Results for crystals that contain beryllium: minimum direct gap, birefringence and refractive index

For 11 crystals that contain beryllium, the table gives the minimum direct gap, birefringence and refractive index, all calculated in Quantum ESPRESSO at the PBE level.

```
crystal,minimum direct gap (eV),"birefringence, extraordinary less ordinary index",long-wavelength refractive index
Be2AlN2Cl (P-6m2),2.0,0.10,2.260
NaBeAs (half-Heusler),1.7,0.00,3.158
MgBe2P2 (P-3m1),2.8,0.05,3.101
BeF2 (rutile),8.7,0.01,1.508
BeSe (zinc blende),4.2,0.00,2.452
BeF2 (fluorite),7.3,0.00,1.595
BeF2 (P3_121),8.4,0.00,1.332
BeSe (wurtzite),4.0,0.03,2.450
BeSe (P4_2/mnm),3.4,-0.03,2.399
BeF2 (P6_222),8.1,0.00,1.319
BeS (zinc blende),5.6,0.00,2.293
```

Crystals with a higher refractive index tend to have a smaller minimum direct gap. Not every pair fits. The refractive index of BeSe (zinc blende) is higher than that of Be2AlN2Cl (2.452 against 2.260), and still the minimum direct gap of BeSe (zinc blende) is larger (4.2 eV against 2.0 eV). With a refractive index of 2.260 for Be2AlN2Cl and 2.293 for BeS, the two are almost level, yet their values of minimum direct gap differ clearly, at 2.0 eV and 5.6 eV.